We calculated volume per atom, effective electron mass, band gap and density for 15 crystals that contain potassium with PBEsol, running VASP 6.6.1. The values follow.

```
crystal    structure  volume per atom (Å³)  electron mass (mₑ)  band gap (eV)  density (g/cm³)
K2GeSnCl6         Pm                  29.4                1.29           2.75            2.725
KLaHfTiO6       Pmm2                  12.8                1.03           2.24            6.486
K2SnF4        I4/mmm                  20.8                0.93           2.17            3.115
Rb3KHg2O4       Amm2                  23.4                0.77           2.10            5.392
RbK2BiCl6      Fm-3m                  37.2                0.67           3.78            2.615
KLaSiCO6      Pmn2_1                  14.7                0.60           3.74            3.543
CsKSnCl6      P4/nmm                  29.0                0.49           2.47            3.201
KLiTa2S6          R3                  20.6                0.46           0.61            4.837
KLiTa2O6        Cmmm                  12.3                0.39           2.16            6.780
K6ZnS4        P6_3mc                  28.1                0.35           2.04            2.301
KBiO2           R-3m                  17.2                0.34           0.86            6.752
K3BaSe2I      P4/mmm                  41.7                0.33           1.02            3.071
KBr2Cl        P4/mmm                  38.2                0.27           1.49            2.546
K5Sr2Sb3      I4/mmm                  40.7                0.16           0.53            3.001
KGaTeS           R3m                  33.8                0.12           0.65            3.296
```

- Band gap ranges from 0.53 eV for K5Sr2Sb3 to 3.78 eV for RbK2BiCl6.
- A larger band gap tends to go with a larger effective electron mass, though not without exceptions.
- The tendency fails for KBr2Cl and KLiTa2S6: band gap 1.49 eV against 0.61 eV, effective electron mass 0.27 mₑ against 0.46 mₑ. The crystal with the larger band gap, KBr2Cl, has the smaller effective electron mass.
- The band gap hardly separates K2SnF4 (2.17 eV) from KLiTa2O6 (2.16 eV). Their effective electron masses, 0.93 mₑ and 0.39 mₑ, are clearly apart.